The table below lists the bulk modulus, shear modulus, lattice parameter a and transverse speed of sound of 9 crystals of space group Pm-3m that contain nitrogen, which we calculate with PBEsol in the unnamed code.

```
crystal,bulk modulus (GPa),shear modulus (GPa),a (Å),transverse speed of sound (km/s)
Ti3NbN4,310.08,204.86,4.2563,5.70
MgHf3N4,259.05,190.62,4.4665,4.08
Zr4C3N,245.90,183.37,4.6408,5.16
ZrHf3N4,281.78,164.92,4.5146,3.66
Zr3HfN4,274.31,164.39,4.5395,4.27
HoY3N4,168.83,126.82,4.8430,4.22
ScIn3N4,185.22,108.56,4.6102,3.79
La3ScN,60.97,34.49,5.0871,2.40
GaCu3N,142.11,33.07,3.9160,2.09
```

In most cases, a higher bulk modulus goes together with a higher shear modulus. One departure is seen for ZrHf3N4, whose bulk modulus of 281.78 GPa is higher than the 259.05 GPa of MgHf3N4, while its shear modulus of 164.92 GPa is lower than the 190.62 GPa of MgHf3N4. For the 3 crystals that contain hafnium, the mean bulk modulus is 271.71 GPa. For all others it is 185.52 GPa. At the top of the range for bulk modulus stands Ti3NbN4 with 310.08 GPa. At the bottom stands La3ScN with 60.97 GPa.